This table holds calculated values of the volume per atom and density for 9 crystals of space group P-42_1m. All calculations used PET-OMAD-S and were run in UPET.

| crystal | volume per atom (Å³) | density (g/cm³) |
|---|---|---|
| BaS3 | 23.8 | 4.068 |
| PbBrCl | 35.1 | 5.093 |
| TiGeO4 | 9.9 | 5.168 |
| Zn2Cd2TeSeS2 | 24.8 | 5.250 |
| BaSe3 | 27.1 | 5.728 |
| SnSiO4 | 9.9 | 5.900 |
| BaTe3 | 33.1 | 6.521 |
| Cu3Se2 | 16.8 | 6.895 |
| WO3 | 13.9 | 6.907 |

Of all entries, WO3 has the highest density (6.907 g/cm³), while BaS3 has the lowest (4.068 g/cm³). For these crystals, knowing the volume per atom tells you little about the density. Keep in mind the relation used throughout: density equals the mean atomic mass divided by the volume per atom, and with u and Å³ as units, a factor of 1.6605 gives g/cm³. Down one group (BaS3 4.068 g/cm³, BaSe3 5.728 g/cm³, BaTe3 6.521 g/cm³), the density increases without exception.